Films that contain boron: calculated band gap, electron affinity and ionisation energy

The table below lists the band gap, electron affinity and ionisation energy of 10 films that contain boron, calculated with HSE06@PBE in GPAW. Structures used here had been relaxed beforehand with PBE.

```
crystal          crystal structure    film  band gap (eV)  electron affinity (eV)  ionisation energy (eV)
Ca3BN3(110)                 P4/mmm  10.1 Å           1.77                    1.79                   3.563
NbBO4(110)                I4_1/amd   8.9 Å           4.69                    4.43                   9.118
LiGeBO4(100)                   I-4   6.8 Å           5.07                    3.41                   8.478
AlB2AsP2(11-20)               P3m1   8.7 Å           1.21                    4.35                   5.563
BN(11-20)                 wurtzite   8.9 Å           5.30                    2.23                   7.528
BAs(110)               zinc blende  15.3 Å           1.08                    4.36                   5.434
AlBN2(11-20)                  P3m1   5.7 Å           3.53                    2.41                   5.938
B2PN(11-20)                   P3m1   7.2 Å           1.88                    3.40                   5.281
AlB2N3(010)                     Cm   6.6 Å           3.42                    2.48                   5.898
AlGaB2N4(11-20)               P3m1   5.8 Å           3.23                    2.72                   5.950
```

At the top of the band gap range sits BN(11-20) with 5.30 eV. At the bottom is BAs(110) with 1.08 eV. Crystals with a higher ionisation energy mostly have a larger band gap as well, though not in every case. Compare NbBO4(110) with BN(11-20). The ionisation energy of NbBO4(110) is higher (9.118 eV against 7.528 eV), yet its band gap (4.69 eV) is smaller than that of BN(11-20) (5.30 eV). The same break in the pattern appears for AlB2AsP2(11-20) and B2PN(11-20). AlB2AsP2(11-20)'s ionisation energy is higher, at 5.563 eV against 5.281 eV, whereas AlB2AsP2(11-20)'s band gap is smaller, at 1.21 eV against 1.88 eV.